### Elemental crystals: minimum optical phonon frequency, heat capacity at 300 K and Fermi velocity

Here we list minimum optical phonon frequency, heat capacity at 300 K and Fermi velocity for 8 elemental crystals. The calculations used r2SCAN and were run in VASP 6.6.1.

```
crystal  structure  min. optical phonon at Γ (cm⁻¹)  isobaric heat capacity at 300 K (J/(K·mol of atoms))  mean Fermi velocity (×10⁵ m/s)
Pd            R-3m                            57.74                                                 25.95                             2.3
Sc             hcp                           127.76                                                 25.08                             2.3
Pd        P6_3/mmc                            49.35                                                 25.89                             2.4
Rh            R-3m                           117.50                                                 25.03                             4.1
Rh        P6_3/mmc                            90.63                                                 24.96                             4.3
Os             hcp                           166.92                                                 24.25                             8.2
Cu        P6_3/mmc                            77.48                                                 24.32                            10.3
Cu            R-3m                           101.21                                                 24.31                            10.7
```

Among these crystals, the heat capacity at 300 K of Pd (R-3m) is highest, at 25.95 J/(K·mol of atoms). The heat capacity at 300 K of Os is lowest, at 24.25 J/(K·mol of atoms). As a rule of thumb, a higher heat capacity at 300 K comes with a lower Fermi velocity in this table. Some crystals do not follow it. One exception is Pd (P6_3/mmc). It has a higher heat capacity at 300 K than Sc (25.89 J/(K·mol of atoms) against 25.08 J/(K·mol of atoms)), but its Fermi velocity is higher (2.4 ×10⁵ m/s against 2.3 ×10⁵ m/s).